**Computed band gaps of crystals of three elements**

We look at 9 crystals of three elements in this table. The band gaps were calculated with WC, using SIESTA 5.4.2. We did not relax the structures with the same method. That step was done with PBE. The mean atomic mass is listed for comparison. It is worked out from the formula alone.

```
crystal   structure  mean atomic mass (u)  band gap (eV)
ZrSi2N4          Pm                    29          2.026
HfCu3Sb2       P4mm                   102          0.000
ZrHfN2        P-6m2                    74          0.000
Al2CdS4      spinel                    42          2.456
GePb3C2        P3m1                   120          0.000
CuAgS          Pnma                    68          0.600
Ga2AsP          R3m                    61          0.753
Mo6SiAs        Pm-3                    85          0.000
MgCo2O4        Pmmn                    29          0.428
```

Crystals with a higher mean atomic mass tend to have a smaller band gap. Take Ga2AsP and MgCo2O4. The mean atomic mass of Ga2AsP is higher, 61 u against 29 u. But its band gap is larger, 0.753 eV against 0.428 eV.